Below are the calculated mean nearest-neighbour distance, Young's modulus and bulk modulus of 8 crystals of space group Cmc2_1 that contain nitrogen. All values come from PET-OMAD-S calculations in UPET 0.3.1.

| crystal | mean nearest-neighbour distance (Å) | Young's modulus (GPa) | bulk modulus (GPa) |
|---|---|---|---|
| AlB2N3 | 1.626 | 490.0 | 290 |
| Si2N2O | 1.671 | 232.1 | 127 |
| Sc2AlN3 | 1.965 | 189.4 | 164 |
| Al3PN2 | 1.980 | 222.2 | 148 |
| Al3P2N | 2.067 | 137.3 | 110 |
| Al3As2N | 2.101 | 123.7 | 98 |
| WMo2N3 | 2.155 | 516.3 | 353 |
| ZrHf2AlN | 2.352 | 201.4 | 134 |

Of the crystals listed, WMo2N3 has the highest bulk modulus (353 GPa) and Al3As2N the lowest (98 GPa). In general, the bulk modulus is higher where the Young's modulus is higher. The tendency fails for Si2N2O and Sc2AlN3. Although Si2N2O has the higher Young's modulus, 232.1 GPa against 189.4 GPa, its bulk modulus of 127 GPa is lower than the 164 GPa of Sc2AlN3.